**The distance to the site's neighbours and change in volume per atom of point defects in crystals that contain strontium**

The following table gives calculated values for 9 point defects in crystals that contain strontium: the distance to the site's neighbours and change in volume per atom, obtained with PBEsol in the unnamed plane-wave code.

| crystal | crystal structure | defect | mean distance to neighbours (Å) | change in volume (%) |
|---|---|---|---|---|
| SrBiClO2 | Cmcm | 16.7% Se | 3.55 | 0.443 |
| SrTaNO2 | C2/m | Y-doped, cell of 40 atoms | 2.79 | -0.990 |
| SrSnS3 | Pnma | In-doped, cell of 40 atoms | 2.63 | -0.036 |
| SrAl4O7 | C2/c | Se-doped, cell of 24 atoms | 2.38 | 4.622 |
| SrCaAu4O8 | I-4 | 12.5% Cl | 2.35 | 8.252 |
| Sr2LaRuO6 | R-3 | Hf-doped, cell of 40 atoms | 2.10 | -3.901 |
| SrCuO2 | P4/mmm | 25% Sb | 2.08 | 5.520 |
| SrBi2O6 | P-31m | Ti-doped, cell of 27 atoms | 1.97 | -2.440 |
| SrSO3 | P2_1/m | Se-doped, cell of 30 atoms | 1.71 | 1.414 |

The change in volume per atom does not rise or fall with the distance to the site's neighbours in any consistent manner here.